**Crystals that contain tellurium: volume per atom and density**

For 13 crystals that contain tellurium, the table gives volume per atom and density as calculated with PBEsol+D3(BJ) in VASP. Unlike the other columns, the mean atomic mass comes from the formula, not from the calculations.

```
crystal    structure  mean atomic mass (u)  volume per atom (Å³)  density (g/cm³)
SiTe          P6/mmm                 77.84                  22.3             5.79
CdTe     zinc blende                120.00                  32.7             6.09
HgTe       rock salt                164.09                  26.0            10.49
PbTe       CsCl type                167.40                  28.3             9.83
BiTe       rock salt                168.29                  31.5             8.88
SnTe       CsCl type                123.16                  25.9             7.91
HgTe           I-4m2                164.09                  25.8            10.55
Mg3Te         I4/mmm                 50.13                  22.0             3.78
CdSnTe2         R-3m                121.58                  27.8             7.27
HfTe2      CdI2 type                144.56                  26.4             9.11
PdTe2      CdI2 type                120.54                  22.7             8.82
SnTe3          Fm-3m                125.38                  25.8             8.06
BeTe     zinc blende                 68.31                  21.2             5.34
```

Of the crystals in the table, HgTe (I-4m2) has the highest density, 10.55 g/cm³, and Mg3Te the lowest density, 3.78 g/cm³. Crystals with a higher density mostly have a higher mean atomic mass as well, though not without exceptions. HgTe (rock salt) runs against this: its density is higher than that of BiTe (10.49 g/cm³ against 8.88 g/cm³), yet its mean atomic mass, 164.09 u, is lower than the 168.29 u of BiTe. Comparing volumes per atom, 31.5 Å³ for BiTe and 26.0 Å³ for HgTe (rock salt), shows why BiTe is the less dense crystal despite its heavier atoms. Density is mean atomic mass divided by volume per atom, and here the volume difference wins. Comparing PdTe2 with SnTe gives a further exception: the density is higher for PdTe2 (8.82 g/cm³) than for SnTe (7.91 g/cm³), but the mean atomic mass is lower for PdTe2 (120.54 u) than for SnTe (123.16 u). Why is SnTe less dense than PdTe2 despite its heavier atoms? Its volume per atom is 25.9 Å³, against 22.7 Å³ for PdTe2, and since density is mean atomic mass over volume per atom, this larger volume is the reason. With a density of 8.88 g/cm³ and 8.82 g/cm³, BiTe and PdTe2 are close, but their mean atomic mass differs clearly, 168.29 u against 120.54 u.